# Calculated band gap and electron affinity of films that contain lanthanum

The table lists the band gap and electron affinity of 9 films that contain lanthanum, calculated with r2SCAN+rVV10 in VASP 6.6.1. Geometries were taken from a prior relaxation with PBEsol.

| crystal | crystal structure | film | band gap (eV) | electron affinity (eV) |
|---|---|---|---|---|
| BaLa2HfO6(001) | – | 9 Å, La at the surface | 3.36 | 0.778 |
| La2O3(10-11) | P-3m1 | 8.9 Å | 1.54 | 0.826 |
| LaTaO4(001) | P2_1/c | 11.5 Å | 4.34 | 1.575 |
| BaLaScHfO6(001) | – | 9 Å, Sc at the surface | 4.09 | 2.003 |
| LaB6(111) | Pm-3m | 4.8 Å | 0.33 | 3.832 |
| NaLaO2(001) | I4_1/amd | 14.2 Å | 2.45 | 0.906 |
| BaLaHfBiO6(001) | – | 9 Å, Bi at the surface | 3.16 | 2.331 |
| BaLaYHfO6(001) | – | 9 Å, Y at the surface | 3.74 | 1.265 |
| LaTeF(100) | P4/nmm | 10.6 Å | 1.57 | 2.882 |

Of all entries, the electron affinity is largest for LaB6(111), at 3.832 eV, and smallest for BaLa2HfO6(001), at 0.778 eV. Sorting by band gap leaves the electron affinity without a recognizable pattern. A similar band gap does not imply a similar electron affinity: La2O3(10-11) has 1.54 eV and 0.826 eV, LaTeF(100) has 1.57 eV and 2.882 eV.